**The density of states near the Fermi level and distance to the site's neighbours of point defects in crystals that contain carbon**

Listed below are the density of states near the Fermi level and distance to the site's neighbours of 14 point defects in crystals that contain carbon, as calculated in VASP 6.6.1 with r2SCAN.

```
crystal     crystal structure                      defect  DOS within 0.4 eV of the Fermi level (states/eV per atom)  mean distance to neighbours (Å)
Si4GeSn2C5               P3m1                      25% Bi                                                      0.055                            2.255
Si5Ge2C3                   Cm  Bi-doped, cell of 30 atoms                                                      0.129                            2.385
Hf2CN                  P4/mmm   O-doped, cell of 32 atoms                                                      0.214                            2.358
ZrHfCN                    R3m                     14.3% O                                                      0.230                            2.371
Hf2Ta3C5               I4/mmm                        4% O                                                      0.245                            2.418
Hf4CN3                  Pm-3m  Ta-doped, cell of 32 atoms                                                      0.269                            2.269
Ta3CN2                    R32  Bi-doped, cell of 24 atoms                                                      0.271                            2.486
Nb2CS2                      –              7.14% P, sheet                                                      0.279                            2.524
Hf2InC               P6_3/mmc                      25% Ta                                                      0.301                            2.216
Ti5NbC3N3                  Cm                    11.1% Se                                                      0.337                            2.425
TaNbC2                  P-3m1                      25% Sb                                                      0.344                            2.245
HfTi2CN2                 P3m1                       25% V                                                      0.382                            2.135
Ti4AlAsC2               P-6m2  Ga-doped, cell of 32 atoms                                                      0.470                            2.998
MoSiC2                 P6_3mc                       25% N                                                      0.475                            1.941
```

Among these crystals, the density of states near the Fermi level is highest for MoSiC2 with 25% N (0.475 states/eV per atom) and lowest for Si4GeSn2C5 with 25% Bi (0.055 states/eV per atom). Within this table, the density of states near the Fermi level and the distance to the site's neighbours show no clear relation to each other. With values of 0.470 states/eV per atom and 0.475 states/eV per atom, Ga-doped Ti4AlAsC2 and MoSiC2 with 25% N are nearly alike in density of states near the Fermi level, whereas their distance to the site's neighbours of 2.998 Å and 1.941 Å sets them clearly apart.